Density, density of states near the Fermi level and formation energy for a set of crystals of space group P6/mmm

Data: density, density of states near the Fermi level and formation energy of 10 crystals of space group P6/mmm, each value calculated in CP2K 2026.2 with LDA.

| crystal | density (g/cm³) | DOS within 0.2 eV of the Fermi level (states/eV per atom) | formation energy (eV/atom) |
|---|---|---|---|
| TiB2 | 4.72 | 0.12 | -1.1654 |
| RbC8 | 2.58 | 0.23 | -0.0449 |
| ScB2 | 3.85 | 0.30 | -0.9279 |
| YP2 | 4.73 | 0.38 | -0.8495 |
| Ge2Sn | 7.05 | 0.44 | 0.3078 |
| ScP2 | 3.77 | 0.48 | -0.6209 |
| TlSb2 | 9.03 | 0.49 | 0.0762 |
| Si2Sn | 5.02 | 0.55 | 0.4632 |
| ZrP2 | 5.43 | 0.56 | -0.4711 |
| LaNi5 | 9.00 | 1.00 | -0.2452 |

The density of states near the Fermi level ranges from 0.12 states/eV per atom for TiB2 to 1.00 states/eV per atom for LaNi5. Crystals with a higher density mostly have a higher density of states near the Fermi level as well. An exception: TiB2, with a higher density than ScP2 (4.72 g/cm³ against 3.77 g/cm³), has a density of states near the Fermi level of 0.12 states/eV per atom, which is lower than the 0.48 states/eV per atom of ScP2. With density values of 9.03 g/cm³ and 9.00 g/cm³, TlSb2 and LaNi5 are nearly alike in this respect, yet their density of states near the Fermi level is 0.49 states/eV per atom and 1.00 states/eV per atom, respectively.